Results for crystals of space group Cmm2: band gap and volume per atom

For 8 crystals of space group Cmm2, band gap and volume per atom were calculated with PBE using VASP. The results are given below. Mean atomic mass is given for reference and is fixed by the formula of each crystal.

```
crystal,band gap (eV),mean atomic mass (u),volume per atom (Å³)
In3Sb2As,0.0,110.5,28.16
GaIn3Sb2N2,0.0,85.7,22.86
Ga2SeS3,0.0,52.4,29.64
Si6Ge,0.0,34.4,18.30
Si,0.5,28.1,20.46
TiRuC4N4,0.2,25.3,13.71
AlN,3.2,20.5,10.67
CaH8,1.1,5.3,14.25
```

Crystals with a higher mean atomic mass tend to have a smaller band gap. The tendency does not hold for Si compared with TiRuC4N4. With mean atomic mass values of 28.1 u and 25.3 u, their band gaps are 0.5 eV and 0.2 eV, so the band gap of Si is larger.

Measured band gaps are usually larger than those calculated with PBE.